Crystals of three elements: densities of states near the Fermi level

This table holds densities of states near the Fermi level for 9 crystals of three elements. The calculations used r2SCAN+SOC as implemented in the unnamed plane-wave code. Before the calculations, the structures were relaxed with r2SCAN. Mean atomic masses come from the formulas, not from the calculations.

```
crystal,mean atomic mass (u),DOS within 0.2 eV of the Fermi level (states/eV per atom)
Lu3Sc5S (P-62m),86.86,1.082
YMgAg (P-62m),73.69,0.807
ZrRuAs (P-62m),89.07,0.606
Nb2SbC (P6_3/mmc),79.90,0.502
TaNb3N4 (R-3m),64.46,0.437
ScPS2 (C2/c),35.01,0.396
AgAuSn3 (C2),132.19,0.353
Ta2Nb3N5 (C2/m),71.07,0.338
CuAg2Sn (Pmn2_1),99.50,0.262
```

Of all crystals here, Lu3Sc5S has the highest density of states near the Fermi level (1.082 states/eV per atom) and CuAg2Sn the lowest density of states near the Fermi level (0.262 states/eV per atom). Knowing the mean atomic mass of a crystal here does not tell much about its density of states near the Fermi level.